**Point defects in crystals that contain ruthenium: change in volume per atom and distance to the site's neighbours**

All values in the table were calculated with CHGNet 0.3.0 using the chgnet package. They cover the change in volume per atom and distance to the site's neighbours of 11 point defects in crystals that contain ruthenium.

\begin{tabular}{lrrrr}
\hline
crystal & crystal structure & defect & change in volume (\%) & mean distance to neighbours (Å) \\
\hline
CaRuO3 & Pnma & N-doped, cell of 40 atoms & -0.01 & 1.8479 \\
SrRuO3 & Imma & 16.7\% N & 0.26 & 1.8617 \\
RuO2 & rutile & 6.25\% N & 0.74 & 1.9101 \\
RuWO4 & Cmmm & 25\% N, −2\% biaxial strain in the (010) plane & -0.31 & 1.9231 \\
BaRu2As2 & I4/mmm & 25\% Zn & -0.73 & 2.5863 \\
Co3RuSi4 & R3 & Zn-doped, cell of 32 atoms & 1.75 & 2.6478 \\
Al2Ru & Fddd & 12.5\% Mn & -0.15 & 2.6577 \\
IrRu & WC type & 12.5\% Fe & -1.12 & 2.6778 \\
TaNbRu2 & P4/mmm & 12.5\% W, −0.8\% biaxial strain in the (001) plane & -0.19 & 2.7402 \\
CoIrRu2 & P3m1 & 5.56\% Au & 0.73 & 2.7507 \\
Pt2Ru3 & I4/mmm & 10\% Pd, −0.8\% biaxial strain in the (001) plane & -0.02 & 2.8109 \\
\hline
\end{tabular}

The distance to the site's neighbours ranges from 1.8479 Å for N-doped CaRuO3 to 2.8109 Å for Pt2Ru3 with 10% Pd. In this set, knowing the change in volume per atom gives no useful indication of the distance to the site's neighbours. RuO2 with 6.25% N and CoIrRu2 with 5.56% Au are close in change in volume per atom, at 0.74 % and 0.73 %, yet their distance to the site's neighbours differs markedly, 1.9101 Å for RuO2 with 6.25% N and 2.7507 Å for CoIrRu2 with 5.56% Au.